The table below gives the calculated Young's modulus, maximum zone-centre phonon frequency without LO shift and formation energy of 8 crystals that contain hafnium, obtained with SevenNet-l3i5 in SevenNet. The mean atomic mass follows from the formula alone and needs no calculation.

| crystal | structure | mean atomic mass (u) | Young's modulus (GPa) | max. phonon at Γ, no LO shift (cm⁻¹) | formation energy (eV/atom) |
|---|---|---|---|---|---|
| CsRbHfCl6 | F-43m | 67.7 | 10 | 317.5 | −2.05 |
| Zr2HfAl3Ni3 | Amm2 | 68.7 | 65 | 334.9 | −0.67 |
| HfTaSi | Fmmm | 129.2 | 191 | 353.7 | −0.63 |
| HfWCN | P4/mmm | 97.1 | 240 | 511.8 | −0.56 |
| HfTi4CrN6 | P3m1 | 42.2 | 228 | 631.9 | −1.52 |
| Hf3Ti3Si2C4 | P3m1 | 65.3 | 258 | 634.9 | −0.87 |
| Hf2Ta3C5 | R-3m | 96.0 | 413 | 664.8 | −0.82 |
| Zr2HfSiO8 | Pmmm | 43.1 | 195 | 860.3 | −3.02 |

The Young's modulus generally follows the maximum zone-centre phonon frequency without LO shift: where one is higher, the other is usually higher. Compare Zr2HfSiO8 and HfWCN: 860.3 cm⁻¹ against 511.8 cm⁻¹ for the maximum zone-centre phonon frequency without LO shift, but 195 GPa against 240 GPa for the Young's modulus, so the Young's modulus of Zr2HfSiO8 is lower despite its higher maximum zone-centre phonon frequency without LO shift.

The 3 crystals that contain carbon have a mean Young's modulus of 304 GPa, against 138 GPa for the rest. Hf2Ta3C5 has the highest Young's modulus in the table (413 GPa), and CsRbHfCl6 the lowest Young's modulus (10 GPa). Some of these crystals exist only on paper, and calculations of this sort do not show which of them can be made.